We calculated the Fermi velocity and formation energy of 18 crystals of space group Pmm2 with PBE. The calculations were run in VASP, and the results are collected in the table below.

```
crystal   mean Fermi velocity (×10⁵ m/s)  formation energy (eV/atom)
MnCo2Ni                             1.85                       0.050
YHf2V                               2.21                       0.308
TiSiSnC                             2.59                       0.417
NiCu2Ru                             2.26                       0.163
AgPtW2                              3.98                       0.243
MgCuPBr                             4.07                      −0.440
CuAuPtRu                            2.46                       0.141
VCrN2                               2.42                      −0.848
LuZrNbAl                            2.55                      −0.044
AlCuRh2                             4.31                      −0.400
MgCuSeS                             2.90                      −0.648
CdCuSeS                             2.98                      −0.319
VNi2Si                              2.60                      −0.324
TiWGe2                              5.58                      −0.124
InCdAg2                            11.41                      −0.035
InBBiP                              6.63                       0.215
HfGeSnC                             4.18                       0.336
TiTaC2                              2.65                      −0.195
```

The highest Fermi velocity in the table belongs to InCdAg2 (11.41 ×10⁵ m/s). The lowest Fermi velocity belongs to MnCo2Ni (1.85 ×10⁵ m/s). For these crystals the Fermi velocity and the formation energy appear unrelated, at least in any way that is clear from the table. TiSiSnC and VNi2Si have nearly the same Fermi velocity (2.59 ×10⁵ m/s and 2.60 ×10⁵ m/s), but clearly different formation energies: 0.417 eV/atom and −0.324 eV/atom.